This table gives calculated formation energy, volume per atom and density for 10 crystals that contain vanadium. All values come from LDA calculations that we run in VASP 6.6.1.

| crystal | formation energy (eV/atom) | volume per atom (Å³) | density (g/cm³) |
|---|---|---|---|
| V3Pt (Pm-3n) | -0.448 | 13.142 | 10.990 |
| Ta3VS10 (Pm) | -0.739 | 22.550 | 4.809 |
| TiVSi2Ge2 (F222) | -0.473 | 13.676 | 6.076 |
| ScVC2 (R-3m) | -0.532 | 9.992 | 4.982 |
| Ti2V2SiGe (P4mm) | -0.678 | 14.048 | 5.877 |
| Zr6VTe2 (P-62m) | -0.504 | 20.511 | 7.678 |
| TaVSi2 (Pmmm) | -0.296 | 13.854 | 8.632 |
| V3Ag (Cu3Au type) | 0.342 | 13.575 | 7.972 |
| K2TaVS6 (P4/mmm) | -1.000 | 20.543 | 4.061 |
| V2ZnCdO7 (C2) | -2.265 | 12.461 | 4.745 |

V3Ag has the highest formation energy in the table (0.342 eV/atom), and V2ZnCdO7 has the lowest formation energy (-2.265 eV/atom). Crystals with a higher formation energy tend to have a higher density as well. Compared with V3Pt, V3Ag goes against the trend. It has a higher formation energy, 0.342 eV/atom instead of -0.448 eV/atom, and still its density of 7.972 g/cm³ is lower than the 10.990 g/cm³ of V3Pt.